**Maximum zone-centre phonon frequency without LO shift, elastic constant C44 and Fermi velocity across crystals of three elements**

I ran LDA calculations in Quantum ESPRESSO 7.5 for 12 crystals of three elements. The table gives their maximum zone-centre phonon frequency without LO shift, elastic constant C44 and Fermi velocity.

```
crystal                max. phonon at Γ, no LO shift (cm⁻¹)  C44 (GPa)  mean Fermi velocity (×10⁵ m/s)
PtIrSi (half-Heusler)                                 374.7      69.36                            11.0
PtRhSi (half-Heusler)                                 368.6      59.77                             9.3
Al2AsP (R-3m)                                         327.3      59.47                             7.2
TiAlN2 (P4/mmm)                                       616.2     202.37                             6.7
ZrHfN2 (P-6m2)                                        673.2     143.02                             6.4
TaNi2Pb (Heusler)                                     160.9      67.60                             4.7
HfInPd2 (Heusler)                                     159.9      77.24                             4.6
TiInAg2 (Heusler)                                     186.9      83.29                             3.9
RuMoSi (half-Heusler)                                 318.6     102.54                             3.7
TaInNi2 (Heusler)                                     201.9     103.02                             3.7
NbRuSi (half-Heusler)                                 272.5      69.34                             3.3
VRuSi (half-Heusler)                                  298.1      48.23                             2.4
```

There is no clear link between maximum zone-centre phonon frequency without LO shift and elastic constant C44 among these crystals. TiAlN2 has the highest elastic constant C44 in the table, at 202.37 GPa. VRuSi has the lowest, at 48.23 GPa.